## Lattice parameter c and Debye temperature of crystals of space group C222

Calculated with PET-OMat-S+D3(BJ) in UPET 0.3.1, the lattice parameter c and Debye temperature of 7 crystals of space group C222 are summarized in the following table.

```
crystal,c (Å),elastic Debye temperature (K)
In4CuAgAs2Te4,6.26,185
Ga2InSb3,6.28,217
Al3SbAs2,5.84,338
Al5InAs6,5.74,348
AlGa2In2P5,5.61,364
Al5InP6,5.52,471
WMo2Si6,6.53,615
```

No clear relation between lattice parameter c and Debye temperature is apparent in this table. Among the crystals listed, the highest Debye temperature is found for WMo2Si6, at 615 K, while In4CuAgAs2Te4 has the lowest, at 185 K. The 3 crystals that contain arsenic have a mean Debye temperature of 290 K, compared with 417 K for the rest.